The values of density, formation energy and mean nearest-neighbour distance shown here for 19 crystals that contain yttrium come from PBEsol calculations carried out in the unnamed plane-wave code. The column for mean atomic mass is derived from the formula alone and is not a calculated result.

```
crystal       structure  density (g/cm³)  formation energy (eV/atom)  mean atomic mass (u)  mean nearest-neighbour distance (Å)
Y4Zn2CuIr          R-3m            7.457                       -0.45                 92.77                                 2.96
Y3Pd4               R-3            8.233                       -0.90                 98.91                                 2.83
YAuGe            P6_3mc            9.781                       -0.91                119.50                                 2.73
YReSi            P4/nmm            9.053                       -0.53                101.07                                 2.65
YCdPt2P          P4/nmm           10.905                       -0.65                124.49                                 2.63
Y2Sc2Si3          P-6m2            3.397                       -0.41                 50.28                                 2.62
YGa6              Pm-3m            4.216                        0.48                 72.46                                 2.56
NaYCu5Ir5          Cmm2           12.457                        0.02                115.89                                 2.53
YRu2P2           I4/mmm            7.688                       -1.12                 70.60                                 2.48
Y2TaAs3O           Immm            6.856                       -1.29                 85.65                                 2.45
Y2NiSiS6         P4/mmm            4.235                       -0.94                 45.70                                 2.39
YNbN2          P6_3/mmc            7.323                       -1.63                 52.46                                 2.26
YSc2N3             Immm            4.997                       -1.94                 36.81                                 2.25
YScGaInN4           R3m            6.562                       -0.91                 46.80                                 2.25
YSc7In4N12         I4mm            5.977                       -1.25                 42.96                                 2.24
LaLu2YO6             Pm            8.225                       -3.51                 67.38                                 2.22
YIn3O6               Pc            6.924                       -2.10                 52.94                                 2.15
YAl4Ga4InN10         Pm            6.230                       -0.68                 36.53                                 2.09
Y2Si2O7          P2_1/m            4.102                       -3.30                 31.45                                 1.73
```

Broadly speaking, crystals whose density is higher mostly have a higher mean atomic mass too. This does not hold for YScGaInN4 and YGa6. The density of YScGaInN4 is higher (6.562 g/cm³ against 4.216 g/cm³), but its mean atomic mass of 46.80 u is lower than the 72.46 u of YGa6. YGa6 is less dense than YScGaInN4 despite its heavier atoms. This is because each atom occupies more space: 28.5 Å³ against 11.8 Å³. The 4 crystals that contain silicon have a mean density of 5.197 g/cm³, compared with 7.589 g/cm³ for the rest. In this set, Y2Sc2Si3 has the lowest density, at 3.397 g/cm³, and NaYCu5Ir5 the highest density, at 12.457 g/cm³.